The table lists the band gaps of 6 crystals of four elements, calculated with PBEsol+D3(BJ)+SOC in GPAW. Before these calculations, all structures had been relaxed with PBE. Mean atomic masses are obtained from the chemical formula, not from the calculations.

| crystal | band gap (eV) | mean atomic mass (u) |
|---|---|---|
| AlGaSbN (Pc) | 0.00 | 58.12 |
| AlGaAsP (I2_12_12_1) | 1.12 | 50.65 |
| AlGa3As2P2 (Fmm2) | 1.04 | 55.99 |
| Al3GaAs2P2 (Fmm2) | 1.09 | 45.31 |
| AlGaPN (Pc) | 0.00 | 35.42 |
| GaInCu2S4 (I-4) | 0.23 | 54.98 |

In this table, the band gap and the mean atomic mass show no clear relation. Of the crystals in the table, 3 contain arsenic. Their mean band gap is 1.08 eV, while the others average 0.08 eV. These calculations do not show whether all of these crystals can be made, and some exist only on paper.